Below are 10 crystals that contain arsenic with their minimum direct gap, mean nearest-neighbour distance and density, calculated with PBE+rVV10L using VASP 6.6.1.

| crystal | structure | minimum direct gap (eV) | mean nearest-neighbour distance (Å) | density (g/cm³) |
|---|---|---|---|---|
| AlBAsN | R3m | 0.55 | 1.8003 | 4.184 |
| AlAs | zinc blende | 1.79 | 2.4752 | 3.624 |
| Al2Ga3As5 | R3m | 0.63 | 2.4752 | 4.524 |
| GaAlAs2 | R3m | 0.71 | 2.4755 | 4.374 |
| GaAs | zinc blende | 0.23 | 2.4780 | 5.127 |
| Al5Ga2InSb2As6 | Pm | 0.48 | 2.5089 | 4.396 |
| PbAs2Te2O2 | R-3m | 0.57 | 2.5825 | 7.202 |
| SrZn2As2 | P-3m1 | 0.26 | 2.6722 | 5.398 |
| PbAs2Te2S2 | R-3m | 0.41 | 2.8092 | 6.205 |
| PbAs2Te2Se2 | R-3m | 0.21 | 2.8729 | 6.696 |

The range of minimum direct gap runs from 0.21 eV for PbAs2Te2Se2 up to 1.79 eV for AlAs. Ordering the crystals by rising mean nearest-neighbour distance puts them roughly in order of falling minimum direct gap. GaAlAs2 and AlBAsN run the other way. The mean nearest-neighbour distance of GaAlAs2, at 2.4755 Å, is larger than the 1.8003 Å of AlBAsN, yet the minimum direct gap of GaAlAs2 is larger, at 0.71 eV against 0.55 eV. AlAs and GaAlAs2 are almost level in mean nearest-neighbour distance, at 2.4752 Å and 2.4755 Å. In minimum direct gap they are well apart, at 1.79 eV and 0.71 eV. Along PbAs2Te2O2 0.57 eV, PbAs2Te2S2 0.41 eV, PbAs2Te2Se2 0.21 eV, where only one element changes down its group, the minimum direct gap drops step by step.